Calculated formation energy, Young's modulus and bulk modulus for crystals of space group Pm

Using SevenNet and SevenNet-0+D3(BJ), we determined the formation energy, Young's modulus and bulk modulus of 10 crystals of space group Pm. The table summarizes these results.

| crystal | formation energy (eV/atom) | Young's modulus (GPa) | bulk modulus (GPa) |
|---|---|---|---|
| Mg2CdSnO4 | -1.860 | 103 | 96.6 |
| W4Te3S5 | -0.647 | 41 | 49.1 |
| Hf2Ti2Br3N4Cl | -1.746 | 62 | 42.8 |
| Bi4Sb4Te5SeS6 | -0.280 | 34 | 42.2 |
| HfTiBrN2Cl | -1.773 | 62 | 40.5 |
| ZrHfSn2S8 | -1.102 | 53 | 38.2 |
| Bi2Sb2TeSe2S3 | -0.321 | 32 | 36.2 |
| Zr3HfSe6S2 | -1.416 | 48 | 33.4 |
| Bi4S4ICl3 | -0.779 | 22 | 22.8 |
| Sb4SeS3I4 | -0.543 | 23 | 21.0 |

The data showed a general tendency for the formation energy to be lower where the Young's modulus was higher. One deviation concerned Bi4Sb4Te5SeS6 and Bi4S4ICl3. Although Bi4Sb4Te5SeS6 had the higher Young's modulus, with 34 GPa against 22 GPa, its formation energy (-0.280 eV/atom) was higher than that of Bi4S4ICl3 (-0.779 eV/atom). The highest formation energy in the table was found for Bi4Sb4Te5SeS6, at -0.280 eV/atom, and the lowest for Mg2CdSnO4, at -1.860 eV/atom.